In the table, calculated values of the change in volume per atom and maximum gap near the Fermi level are given for 10 point defects in crystals that contain fluorine. The calculations were performed with Quantum ESPRESSO at the PBEsol level.

```
crystal,crystal structure,defect,change in volume (%),max. gap near the Fermi level (eV)
NaF,rock salt,"Li-doped, cell of 32 atoms",-2.06,6.18
RbF,rock salt,"S-doped, cell of 32 atoms",4.35,3.91
PbF2,Immm,"6.25% O, +1.6% biaxial strain in the (110) plane",-1.00,3.16
BaIF,P4/nmm,"S-doped, cell of 24 atoms",3.54,2.94
CsCdF3,cubic perovskite,25% Al,-1.60,2.87
Cs2TiF6,P-3m1,8.33% O,0.71,2.73
PbClF,P4/nmm,"Se-doped, cell of 24 atoms",0.73,2.37
AgHF2,R-3m,"Pb-doped, cell of 32 atoms",3.19,1.86
SrZnNF,P4/nmm,12.5% La,0.54,1.34
PdF4,I4_1md,"Pt-doped, cell of 30 atoms",0.36,0.64
```

Among the crystals listed, the maximum gap near the Fermi level is largest for Li-doped NaF, at 6.18 eV, and smallest for Pt-doped PdF4, at 0.64 eV. No clear relation between the maximum gap near the Fermi level and the change in volume per atom is apparent in this table.